# Distance to the site's neighbours, maximum gap near the Fermi level and change in volume per atom of point defects in crystals that contain germanium

So what's in the table: 10 point defects in crystals that contain germanium, with distance to the site's neighbours, maximum gap near the Fermi level and change in volume per atom for each, worked out using PBE in GPAW 26.7.0.

```
crystal    crystal structure                      defect  mean distance to neighbours (Å)  max. gap near the Fermi level (eV)  change in volume (%)
Ge3N4                 P6_3/m   V-doped, cell of 28 atoms                            1.869                                1.29                  0.64
SiGeSn2O8                 Pm                    12.5% Al                            1.944                                1.51                 -1.57
Si5Ge                  P-3m1   C-doped, cell of 36 atoms                            2.011                                0.49                 -3.76
SiGe3O8                 P2/m                     6.25% F                            2.052                                1.17                  3.84
SiGeO4                    C2  Cl-doped, cell of 36 atoms                            2.250                                3.71                  4.29
Si5Ge7                    Cm                     6.67% P                            2.423                                0.26                  0.17
Si4Ge3                    Cm                     6.25% P                            2.423                                0.44                 -0.39
TiPtGe          half-Heusler  Ir-doped, cell of 24 atoms                            2.565                                0.82                 -0.09
SiGe             zinc blende  In-doped, cell of 54 atoms                            2.573                                0.45                  1.08
Si5Ge3                    Cm  Bi-doped, cell of 32 atoms                            2.692                                0.39                  1.87
```

Crystals with a larger maximum gap near the Fermi level mostly have a smaller distance to the site's neighbours. One exception is In-doped SiGe against Si5Ge7 with 6.67% P: In-doped SiGe has the larger maximum gap near the Fermi level (0.45 eV versus 0.26 eV), but its distance to the site's neighbours is larger, 2.573 Å versus 2.423 Å.